## Band gap, shear modulus and longitudinal speed of sound for crystals that contain oxygen

The table below lists the band gap, shear modulus and longitudinal speed of sound of 7 crystals that contain oxygen. All values were calculated with r2SCAN in the unnamed plane-wave code.

```
crystal       structure  band gap (eV)  shear modulus (GPa)  longitudinal speed of sound (km/s)
CdO            wurtzite            0.2                 15.3                               4.283
InCuO2         P6_3/mmc            0.7                 39.6                               5.501
NaAuO              Cmme            2.0                  6.5                               2.841
MgZnIn4O8         F-43m            2.2                 64.6                               6.149
MnCO3              R-3c            3.5                 47.5                               6.851
Sc4Ga2Ge3O15         Cc            4.4                 66.8                               7.464
ZrSiO4            F-43m            5.4                 20.9                               7.976
```

Of all the crystals in the table, ZrSiO4 has the largest band gap, 5.4 eV, and CdO has the smallest, 0.2 eV. Crystals with a larger band gap mostly have a higher longitudinal speed of sound as well. NaAuO and CdO go against this. With 2.0 eV, NaAuO has the larger band gap (for CdO it is 0.2 eV), but the longitudinal speed of sound of NaAuO, 2.841 km/s, is lower than that of CdO, 4.283 km/s.